# Calculated formation energy and mean nearest-neighbour distance for crystals of two elements

Below are the calculated formation energy and mean nearest-neighbour distance of 12 crystals of two elements. The calculations used PBEsol as implemented in GPAW.

```
crystal    structure  formation energy (eV/atom)  mean nearest-neighbour distance (Å)
LuS         wurtzite                      -1.384                                2.551
LuTe       rock salt                      -1.099                                2.974
FeP4            C2/c                      -0.485                                2.193
Al3Co2          C2/m                      -0.365                                2.382
KBi2     cubic Laves                      -0.301                                3.528
ZrH4            Cmcm                      -0.208                                1.936
Ta3Sn          Pm-3n                      -0.090                                2.709
Zn3Ru2        P4_132                      -0.074                                2.572
Ga5Ag3          Amm2                      -0.030                                2.689
Si3Ge            R3m                       0.016                                2.366
Ti5Nb           Pmm2                       0.024                                2.678
SiSn        wurtzite                       0.146                                2.590
```

In this table, formation energy and mean nearest-neighbour distance show no clear relation to each other.